Shear modulus, elastic constant C13 and transverse speed of sound of crystals of space group P3m1

Here are 10 crystals of space group P3m1. The shear modulus, elastic constant C13 and transverse speed of sound in each row come from PBEsol calculations run in VASP.

| crystal | shear modulus (GPa) | C13 (GPa) | transverse speed of sound (km/s) |
|---|---|---|---|
| Al3BAs2P2 | 47.44 | 44 | 3.82 |
| ZrHfCN | 156.12 | 110 | 3.92 |
| Ga2BAs3 | 52.52 | 40 | 3.15 |
| ScGaN2 | 57.91 | 119 | 3.54 |
| AlTlAsP | 29.14 | 35 | 2.27 |
| MgCd3TeSe3 | 13.73 | 34 | 1.64 |
| NiPtRu2 | 113.76 | 190 | 2.81 |
| YAgS2 | 18.95 | 52 | 1.97 |
| Ca2BiCl | 8.63 | 19 | 1.48 |
| AlInAs2 | 31.20 | 33 | 2.56 |

The elastic constant C13 ranges from 19 GPa for Ca2BiCl up to 190 GPa for NiPtRu2. Crystals with a higher elastic constant C13 mostly have a higher shear modulus too. Compare YAgS2 and Ga2BAs3. The elastic constant C13 of YAgS2 is higher, 52 GPa against 40 GPa, but its shear modulus is lower: 18.95 GPa against 52.52 GPa. Split the table: 4 crystals contain arsenic. Their mean elastic constant C13 is 38 GPa, against 87 GPa for the rest.